### Calculated density and mean nearest-neighbour distance across crystals that contain palladium

For 12 crystals that contain palladium, the density and mean nearest-neighbour distance listed here were calculated with PET-OMAD-S, using UPET. Unlike the other columns, the mean atomic mass comes from the formula, not from the calculations.

| crystal | density (g/cm³) | mean nearest-neighbour distance (Å) | mean atomic mass (u) |
|---|---|---|---|
| PdPt3 (Cu3Au type) | 19.4 | 2.76 | 172.9 |
| NiCuPdSn (F-43m) | 10.2 | 2.64 | 86.8 |
| Cd3Pd (Cu3Au type) | 10.2 | 2.94 | 110.9 |
| Ni2Pd3PtSi3 (Amm2) | 10.2 | 2.36 | 79.6 |
| Ag2PdSn (P3m1) | 10.2 | 2.76 | 110.2 |
| PdSn (NiAs type) | 9.5 | 2.72 | 112.6 |
| AgAu2PdSn16 (P2) | 8.5 | 2.82 | 125.4 |
| PdTe2 (CdI2 type) | 8.4 | 2.71 | 120.5 |
| AlPd (CsCl type) | 7.9 | 2.63 | 66.7 |
| FePdAs2Se2 (P2_1) | 7.8 | 2.36 | 78.3 |
| Pd4Te3Se4S (P1) | 7.7 | 2.53 | 96.4 |
| Zr2TiPdSi4 (Pm) | 5.8 | 2.51 | 56.1 |

In general, a larger mean nearest-neighbour distance goes together with a higher mean atomic mass, though not in every case. For Cd3Pd, the mean nearest-neighbour distance of 2.94 Å exceeds the 2.76 Å of PdPt3, yet its mean atomic mass is lower, 110.9 u against 172.9 u, contrary to the trend. Another counterexample involves Ag2PdSn and PdTe2. The mean nearest-neighbour distance of Ag2PdSn is larger, at 2.76 Å against 2.71 Å for PdTe2, whereas its mean atomic mass, 110.2 u, is lower than that of PdTe2, 120.5 u.